### Surface energy, net spin moment per atom and work function of films that contain iron

The following 9 films that contain iron are listed with their surface energy, net spin moment per atom and work function, as calculated with PBE in the program Quantum ESPRESSO 7.5.

<table>
<tr><th>crystal</th><th>crystal structure</th><th>film</th><th>surface energy (J/m²)</th><th>net moment per atom (μB)</th><th>work function (eV)</th></tr>
<tr><td>FeSb(11-20)</td><td>NiAs type</td><td>8.0 Å</td><td>1.16</td><td>0.99</td><td>4.46</td></tr>
<tr><td>TiFeS2(10-10)</td><td>P-3m1</td><td>11.6 Å</td><td>0.56</td><td>0.57</td><td>4.61</td></tr>
<tr><td>Fe2Ru(001)</td><td>Fmmm</td><td>6.2 Å</td><td>2.53</td><td>2.11</td><td>4.71</td></tr>
<tr><td>FePd(11-20)</td><td>R-3m</td><td>4.1 Å</td><td>1.69</td><td>1.72</td><td>4.51</td></tr>
<tr><td>MnFeNiPd(100)</td><td>Ama2</td><td>8.6 Å</td><td>1.53</td><td>2.00</td><td>4.51</td></tr>
<tr><td>AlFe3(110)</td><td>Fm-3m</td><td>8.1 Å</td><td>2.12</td><td>1.72</td><td>4.74</td></tr>
<tr><td>FeSi2(111)</td><td>fluorite</td><td>15.6 Å</td><td>1.35</td><td>0.00</td><td>4.94</td></tr>
<tr><td>Fe3Co2Ni(100)</td><td>Cmmm</td><td>7.8 Å</td><td>2.22</td><td>2.14</td><td>4.73</td></tr>
<tr><td>Fe3Ni2(110)</td><td>I4/mmm</td><td>5.3 Å</td><td>2.38</td><td>1.96</td><td>4.54</td></tr>
</table>

The surface energy generally follows the net spin moment per atom. A larger net spin moment per atom usually comes with a higher surface energy, though not in every case. MnFeNiPd(100) and AlFe3(110) go against this tendency. The net spin moment per atom of MnFeNiPd(100) is larger (2.00 μB against 1.72 μB), while its surface energy is lower: 1.53 J/m² against 2.12 J/m². The surface energy ranges from 0.56 J/m² for TiFeS2(10-10) to 2.53 J/m² for Fe2Ru(001).